The values of mean nearest-neighbour distance, density and density of states near the Fermi level below were calculated, not measured. They cover 11 crystals of space group Pmm2 and were obtained with PBE in GPAW 26.7.0. The formula of each crystal fixes its mean atomic mass. The calculations play no part in it.

```
crystal	mean nearest-neighbour distance (Å)	density (g/cm³)	mean atomic mass (u)	DOS within 0.2 eV of the Fermi level (states/eV per atom)
KYPt2Bi2	2.8867	9.92	156.0	0.30
SiSn2Pb	2.7408	5.85	118.2	0.12
In3Sb	3.2551	7.00	116.6	0.50
Cr3Ga2W3	2.4649	12.48	105.9	0.63
CsGaTeSe	2.7939	4.28	102.3	0.12
Ge7Pb	2.5339	5.70	89.5	0.09
AlSb3As4	2.6504	5.70	86.5	0.19
ZrTiW2Si4	2.6029	8.12	77.4	0.45
InCuSO	2.1745	5.28	56.6	0.19
Ti2NbVSi4	2.5711	4.98	44.0	0.63
Ti2NbAl5	2.7603	4.15	40.4	0.50
```

On the whole, the mean atomic mass follows the density upward. ZrTiW2Si4 and CsGaTeSe go against the tendency. The density is higher for ZrTiW2Si4, at 8.12 g/cm³ against 4.28 g/cm³. Its mean atomic mass is still lower, at 77.4 u against 102.3 u.

Despite its heavier atoms, CsGaTeSe has the lower density. Its volume per atom is 39.65 Å³, while that of ZrTiW2Si4 is 15.82 Å³. The extra volume outweighs the extra mass. Cr3Ga2W3 has the highest density in the table, at 12.48 g/cm³. Ti2NbAl5 has the lowest, at 4.15 g/cm³.